Table entries give the band gaps for 15 crystals that contain oxygen. These values come from HSE03 calculations carried out in VASP 6.6.1. The crystal structures had been relaxed with PBEsol before these calculations. The mean atomic mass is determined by the formula and does not depend on the calculations.

```json
[
  {"crystal": "TaRuPb2O6", "structure": "Pmm2", "band gap (eV)": 0.000, "mean atomic mass (u)": 79},
  {"crystal": "CsO", "structure": "Immm", "band gap (eV)": 2.957, "mean atomic mass (u)": 74},
  {"crystal": "HfO2", "structure": "Pca2_1", "band gap (eV)": 5.774, "mean atomic mass (u)": 70},
  {"crystal": "ScBiO3", "structure": "R3c", "band gap (eV)": 3.993, "mean atomic mass (u)": 60},
  {"crystal": "Ba2ScTaO6", "structure": "P4/mmm", "band gap (eV)": 2.108, "mean atomic mass (u)": 60},
  {"crystal": "Ba4HfTi2SnO12", "structure": "Amm2", "band gap (eV)": 3.566, "mean atomic mass (u)": 57},
  {"crystal": "GeSnO4", "structure": "P2_1/m", "band gap (eV)": 2.894, "mean atomic mass (u)": 43},
  {"crystal": "TaNbCr2O8", "structure": "Imm2", "band gap (eV)": 3.024, "mean atomic mass (u)": 42},
  {"crystal": "AlInO3", "structure": "R32", "band gap (eV)": 4.005, "mean atomic mass (u)": 38},
  {"crystal": "KLaTi2O6", "structure": "P4/mmm", "band gap (eV)": 3.034, "mean atomic mass (u)": 37},
  {"crystal": "ZrGe2O6", "structure": "C222", "band gap (eV)": 5.639, "mean atomic mass (u)": 37},
  {"crystal": "Ca2VBO6", "structure": "R3", "band gap (eV)": 4.096, "mean atomic mass (u)": 24},
  {"crystal": "ScAl3O6", "structure": "R3", "band gap (eV)": 6.882, "mean atomic mass (u)": 22},
  {"crystal": "ScAl3O6", "structure": "R-3", "band gap (eV)": 6.773, "mean atomic mass (u)": 22},
  {"crystal": "MgO", "structure": "zinc blende", "band gap (eV)": 4.956, "mean atomic mass (u)": 20}
]
```

Crystals with a larger band gap tend to have a lower mean atomic mass. HfO2 and KLaTi2O6 run against this tendency. HfO2 has the larger band gap (5.774 eV against 3.034 eV), yet its mean atomic mass is higher (70 u against 37 u). The band gap ranges from 0.000 eV for TaRuPb2O6 to 6.882 eV for ScAl3O6 (R3).